Scope: 14 films that contain tantalum. Quantities: surface energy, work function and density of states near the Fermi level. Method: r2SCAN, run in VASP.

| crystal | crystal structure | film | surface energy (J/m²) | work function (eV) | DOS within 0.2 eV of the Fermi level (states/eV per atom) |
|---|---|---|---|---|---|
| Ti2TaW3(11-20) | P3m1 | 4.5 Å | 2.7 | 4.573 | 1.40 |
| HfTa2Ge6(001) | C222 | 6.8 Å | 2.0 | 4.469 | 0.68 |
| TaNbAsP(010) | Imm2 | 8.5 Å | 2.7 | 4.679 | 0.64 |
| Ta3NbC4(010) | C2/m | 4.7 Å | 3.5 | 4.097 | 0.54 |
| TaNbCN(11-20) | P3m1 | 7.5 Å | 3.1 | 4.208 | 0.52 |
| Ta3WN4(100) | Imm2 | 7.3 Å | 2.9 | 4.690 | 0.49 |
| Ta4NbC4(001) | I4/m | 4.4 Å | 2.1 | 3.413 | 0.47 |
| TaNbP2(010) | Pmm2 | 11.6 Å | 2.8 | 4.675 | 0.42 |
| TiTaCN(11-20) | R3m | 6.1 Å | 3.2 | 3.763 | 0.42 |
| TiTaNb2C4(110) | P4mm | 4.4 Å | 1.8 | 3.342 | 0.36 |
| TaPt3(100) | Pmmn | 6.8 Å | 2.0 | 5.116 | 0.36 |
| TaO2(110) | I4_1/amd | 4.3 Å | 2.3 | 3.216 | 0.36 |
| TaSiC2(11-20) | R3m | 4.8 Å | 2.0 | 4.427 | 0.25 |
| TaAsP(010) | C2/m | 10.0 Å | 1.9 | 4.704 | 0.25 |

Sorting by work function gives no clear ordering of the surface energy. TaNbAsP(010) and TaAsP(010) have nearly the same work function (4.679 eV and 4.704 eV) but clearly different surface energies (2.7 J/m² and 1.9 J/m²).